**Table of crystals that contain hafnium with Young's modulus, density and volume per atom**

What follows is a table of 18 crystals that contain hafnium. The Young's modulus, density and volume per atom in it were calculated at the PBEsol level with the unnamed code. Keep in mind that the mean atomic mass comes from the formula, not from the calculations.

<table>
<tr><th>crystal</th><th>structure</th><th>mean atomic mass (u)</th><th>Young's modulus (GPa)</th><th>density (g/cm³)</th><th>volume per atom (Å³)</th></tr>
<tr><td>HfNbB4</td><td>P6/mmm</td><td>52.44</td><td>559.69</td><td>9.27</td><td>9.396</td></tr>
<tr><td>HfGeO4</td><td>Cmmm</td><td>52.52</td><td>292.86</td><td>7.94</td><td>10.987</td></tr>
<tr><td>HfWCN</td><td>P3m1</td><td>97.09</td><td>484.27</td><td>14.65</td><td>11.008</td></tr>
<tr><td>HfTa3C4</td><td>Pm-3m</td><td>96.17</td><td>566.16</td><td>14.26</td><td>11.198</td></tr>
<tr><td>Zr2HfNbN4</td><td>I-4m2</td><td>63.73</td><td>409.71</td><td>9.32</td><td>11.361</td></tr>
<tr><td>Zr3HfN4</td><td>P4/mmm</td><td>63.52</td><td>412.52</td><td>9.02</td><td>11.697</td></tr>
<tr><td>Hf2CO</td><td>P-3m1</td><td>96.25</td><td>327.31</td><td>13.38</td><td>11.946</td></tr>
<tr><td>HfGeN2</td><td>R3m</td><td>69.78</td><td>130.85</td><td>8.89</td><td>13.036</td></tr>
<tr><td>Zr2HfTiO8</td><td>C222</td><td>44.73</td><td>121.41</td><td>5.55</td><td>13.393</td></tr>
<tr><td>Y4HfN5</td><td>I4/m</td><td>60.41</td><td>342.82</td><td>7.39</td><td>13.574</td></tr>
<tr><td>HfNiRuSi2</td><td>I-4m2</td><td>78.88</td><td>249.89</td><td>9.28</td><td>14.117</td></tr>
<tr><td>Hf2RuC</td><td>P6_3/mmc</td><td>117.52</td><td>246.79</td><td>13.21</td><td>14.775</td></tr>
<tr><td>HfTiSi2Ge2</td><td>F222</td><td>71.30</td><td>243.57</td><td>7.59</td><td>15.598</td></tr>
<tr><td>HfTaCu2</td><td>P-6m2</td><td>121.63</td><td>105.52</td><td>12.88</td><td>15.685</td></tr>
<tr><td>Hf2Al3Rh</td><td>R-3m</td><td>90.14</td><td>226.60</td><td>9.11</td><td>16.438</td></tr>
<tr><td>Hf2SiGeS2</td><td>P-4m2</td><td>86.97</td><td>232.42</td><td>8.74</td><td>16.528</td></tr>
<tr><td>Hf3AlC</td><td>Cmcm</td><td>114.89</td><td>252.66</td><td>11.24</td><td>16.974</td></tr>
<tr><td>Hf2N2O</td><td>Cmc2_1</td><td>80.20</td><td>59.02</td><td>6.70</td><td>19.865</td></tr>
</table>

- In this set, HfTa3C4 has the highest Young's modulus, 566.16 GPa, and Hf2N2O the lowest, 59.02 GPa.
- Looking down the columns, crystals with a larger volume per atom usually show a lower Young's modulus.
- Hf3AlC and Zr2HfTiO8 go against the trend. The volume per atom is larger for Hf3AlC (16.974 Å³ versus 13.393 Å³), but the Young's modulus of Hf3AlC (252.66 GPa) is higher than that of Zr2HfTiO8 (121.41 GPa).
- Likewise, Zr3HfN4 does not follow the pattern when compared with HfGeO4. Its volume per atom is larger, at 11.697 Å³ against 10.987 Å³, while its Young's modulus, at 412.52 GPa, is higher than that of HfGeO4, which is 292.86 GPa.
- Compare HfGeO4 and HfTa3C4. Their volume per atom is almost equal, 10.987 Å³ and 11.198 Å³, while the Young's modulus is 292.86 GPa for HfGeO4 and 566.16 GPa for HfTa3C4.